# Calculation results for germanium-doped crystals, change in volume per atom and distance to the site's neighbours

Below are 13 germanium-doped crystals. For each, the change in volume per atom and distance to the site's neighbours were calculated. The calculations used PBEsol in the unnamed plane-wave code.

| crystal | crystal structure | defect | change in volume (%) | mean distance to neighbours (Å) |
|---|---|---|---|---|
| TiAl2 | I4_1/amd | Ge-doped, cell of 24 atoms | -0.36 | 2.8220 |
| Mn4Al11 | P-1 | Ge-doped, cell of 30 atoms | -0.12 | 2.6963 |
| Mg2Pd3Si | R-3m | Ge-doped, cell of 24 atoms | 0.86 | 2.4978 |
| AlAgTe2 | I-42d | Ge-doped, cell of 32 atoms | -2.04 | 2.4910 |
| Zn3P2 | P4_2/nmc | Ge-doped, cell of 40 atoms | 0.32 | 2.4703 |
| Co3Si | P6_3/mmc | Ge-doped, cell of 24 atoms | 0.92 | 2.4555 |
| Fe11Si5 | Pm-3m | Ge-doped, cell of 32 atoms | 0.70 | 2.4381 |
| AlFeCo2 | Heusler | Ge-doped, cell of 32 atoms | 0.19 | 2.4241 |
| Cu3PSe4 | I-42m | Ge-doped, cell of 32 atoms | 0.74 | 2.3979 |
| FeSi | CsCl type | Ge-doped, cell of 32 atoms | 0.85 | 2.3945 |
| Al3B2AsP4 | R3m | Ge-doped, cell of 40 atoms | 0.07 | 2.2691 |
| InAgO2 | R-3m | Ge-doped, cell of 28 atoms | -2.06 | 1.9502 |
| AlBiO3 | R3c | Ge-doped, cell of 40 atoms | 0.52 | 1.9056 |

In change in volume per atom, Ge-doped Co3Si leads the table with 0.92 %. Ge-doped InAgO2 comes last with -2.06 %. Knowing the change in volume per atom of a crystal in this table says little about its distance to the site's neighbours.